The table below lists the band gap and density of 8 crystals of space group P4/mmm, calculated with PBEsol+D3 in GPAW 26.7.0. Calculated with PBEsol+D3, band gaps are usually below the measured ones.

| crystal | band gap (eV) | density (g/cm³) |
|---|---|---|
| AgAu | 0.00 | 15.18 |
| LaInN2 | 0.00 | 7.56 |
| BaCaSn2O6 | 1.43 | 6.36 |
| MgZnO2 | 1.64 | 5.38 |
| SrCaSn2O6 | 1.73 | 5.88 |
| CaSn2PbO6 | 1.78 | 7.37 |
| K2SrH2Br2 | 2.75 | 2.55 |
| CsKICl | 3.95 | 3.12 |

On the whole, the band gap tended to be smaller where the density was higher. The trend did not hold for CaSn2PbO6 and MgZnO2: CaSn2PbO6 had the higher density (7.37 g/cm³, against 5.38 g/cm³ for MgZnO2), but its band gap, 1.78 eV, was larger than that of MgZnO2, 1.64 eV.